### Results for point defects in crystals that contain tin: gap between filled and empty levels and defect formation energy

Below are 8 point defects in crystals that contain tin. Their gap between filled and empty levels and defect formation energy come from calculations with PBE+D3(BJ), run in VASP 6.6.1.

| crystal | crystal structure | defect | gap between filled and empty levels (eV) | defect formation energy (eV) |
|---|---|---|---|---|
| Zr2Hf2SnS10 | P-3m1 | Zr-on-Hf antisite, cell of 45 atoms | 0.76 | 0.10 |
| Sn4SeS7 | Pm | Se-on-S antisite (site 7 of 7), cell of 24 atoms | 0.80 | 0.27 |
| Pt2Sn2SeS7 | P3m1 | S interstitial, cell of 37 atoms | 0.37 | 0.91 |
| SnS2 | CdI2 type | S vacancy, +1.6% biaxial strain in the (0001) plane, cell of 26 atoms | 0.46 | 1.20 |
| SnSeS | P3m1 | S-on-Sn antisite, cell of 27 atoms | 0.89 | 2.26 |
| MgZn2Sn3O6 | Pm | O vacancy (next to 3 Sn and 1 Zn), cell of 23 atoms | 0.00 | 3.24 |
| PtSn3S8 | C2/m | Sn vacancy (site 1 of 2), cell of 23 atoms | 1.03 | 3.36 |
| Ti2Sn2SeS7 | P3m1 | Ti vacancy (next to 6 S), cell of 35 atoms | 0.00 | 5.35 |

The defect formation energy is highest for the Ti vacancy in Ti2Sn2SeS7 (5.35 eV) and lowest for the Zr-on-Hf antisite in Zr2Hf2SnS10 (0.10 eV). The gap between filled and empty levels does not follow the defect formation energy in any obvious way. Neither one rises or falls with the other across the table. Two points apply to the defects. They are neutral, and their energies are for exchange of atoms with the pure elements.